# Calculated maximum shift of a host atom and defect formation energy of oxygen vacancies

Below are the maximum shift of a host atom and defect formation energy of 13 oxygen vacancies. They were calculated with MACE-MPA-0. The program was MACE 0.3.16.

| crystal | crystal structure | defect | max. shift of a host atom (Å) | defect formation energy (eV) |
|---|---|---|---|---|
| MgZn4CdO6 | Pmm2 | O vacancy (next to 1 Cd and 3 Zn), cell of 23 atoms | 0.48 | 3.791 |
| KLiTa2O6 | Pmm2 | O vacancy (next to 2 Li and 2 Ta), cell of 29 atoms | 0.44 | 6.095 |
| ScAlCu2O4 | P-3m1 | O vacancy (next to 3 Al and 1 Cu), cell of 31 atoms | 0.40 | 5.513 |
| Zr2SiGeO8 | I-4 | O vacancy (next to 1 Ge), cell of 23 atoms | 0.30 | 3.981 |
| Zr2HfTiO8 | Cmm2 | O vacancy (site 4 of 4), cell of 23 atoms | 0.28 | 5.549 |
| Ba2IrO4 | I4/mmm | O vacancy (next to 2 Ir), cell of 34 atoms | 0.26 | 2.761 |
| Zn4CdO5 | Cm | O vacancy (site 4 of 5), cell of 29 atoms | 0.25 | 4.316 |
| Ti3NbO8 | Pmm2 | O vacancy (site 5 of 6), cell of 23 atoms | 0.23 | 5.798 |
| LuTaO4 | C2/c | O vacancy (4-fold site), cell of 23 atoms | 0.21 | 6.113 |
| Si3GeO8 | Pmmm | O vacancy (site 2 of 4), cell of 35 atoms | 0.20 | 6.687 |
| Ba3Ti2TaO9 | P4/mmm | O vacancy (site 4 of 4), cell of 29 atoms | 0.19 | 5.984 |
| Mg2ZnO3 | P-3m1 | O vacancy (next to 3 Mg and 3 Zn), cell of 23 atoms | 0.16 | 5.661 |
| ZnCd5O6 | P-3m1 | O vacancy (site 1 of 3), cell of 35 atoms | 0.05 | 3.337 |

Knowing the maximum shift of a host atom of a crystal here says little about its defect formation energy. Among these crystals, the defect formation energy is highest for the O vacancy in Si3GeO8 (6.687 eV). It is lowest for the O vacancy in Ba2IrO4 (2.761 eV). Of the crystals in the table, 3 contain cadmium. For these, the defect formation energy averages 3.815 eV. For the rest, it averages 5.414 eV. Every defect is neutral. The pure elements serve as the source and sink of the exchanged atoms.